The table lists the density of states near the Fermi level, work function and maximum atomic spin moment of 8 films that contain palladium, as calculated with LDA in VASP. Before the present calculations, all structures had been relaxed using PBEsol.

| crystal | crystal structure | film | DOS within 0.2 eV of the Fermi level (states/eV per atom) | work function (eV) | max. spin moment of an atom (μB) |
|---|---|---|---|---|---|
| NiPd3(001) | C2/c | 8.8 Å | 1.81 | 5.5 | 0.9 |
| CoPdGe(100) | P4/nmm | 8.9 Å | 1.01 | 5.0 | 0.9 |
| CoNiPd(11-20) | – | 8 Å, Pd at the surface | 1.30 | 4.9 | 1.9 |
| CoNiPd2(110) | Pmmm | 8.5 Å | 1.48 | 5.4 | 1.9 |
| Fe2PdPt(110) | Pmmm | 4.3 Å | 1.03 | 5.3 | 2.9 |
| Fe2Pd7(311) | – | 10 Å, Fe at the surface | 1.21 | 4.6 | 3.1 |
| Mn5Pd3Pt2Ge5(10-10) | – | 10 Å, Pt at the surface | 0.56 | 5.0 | 3.4 |
| MnPd(110) | CsCl type | 17.4 Å | 0.58 | 4.8 | 3.9 |

As a rule, crystals whose maximum atomic spin moment is larger have a lower density of states near the Fermi level. The tendency is not followed by CoNiPd(11-20) and CoPdGe(100). Although the maximum atomic spin moment of CoNiPd(11-20) is larger (1.9 μB against 0.9 μB), its density of states near the Fermi level is higher than that of CoPdGe(100) (1.30 states/eV per atom against 1.01 states/eV per atom).